The following table holds calculated values. It gives the volume per atom and c-axis phonon-limited hole mobility at 300 K for 15 crystals that contain arsenic. The calculations used r2SCAN in VASP 6.6.1. Mobilities combine HSE06 bands (VASP) with GGA electron–phonon couplings (Quantum ESPRESSO).

```
crystal	structure	volume per atom (Å³)	c-axis phonon-limited hole mobility at 300 K (cm²/(V s))
BaMg2As2	P-3m1	27.128	52
In3AsP2	P3m1	26.621	70
AlInAs2	I-42d	25.431	188
Al3SbAs2	I-4m2	24.968	344
Al2GaSbAs2	I-4m2	24.966	366
Al2InAs3	I-4m2	24.585	218
AlInAsP	R3m	24.259	95
Al2InAsP2	I-4m2	22.894	181
ZnAlAsSe	R3m	22.758	54
SrZn2As2	P-3m1	22.442	142
SrAsH	R3m	22.406	81
Al2GaAs2P	I-4m2	22.008	212
Al2AsP	R3m	21.637	67
AlGa2AsP2	I-4m2	21.133	238
AlB2AsP2	I-4m2	15.098	985
```

No crystal in the table has a c-axis phonon-limited hole mobility at 300 K above that of AlB2AsP2, which is 985 cm²/(V s). None has a c-axis phonon-limited hole mobility at 300 K below that of BaMg2As2, which is 52 cm²/(V s). The volume per atom does not follow the c-axis phonon-limited hole mobility at 300 K in any clear way here.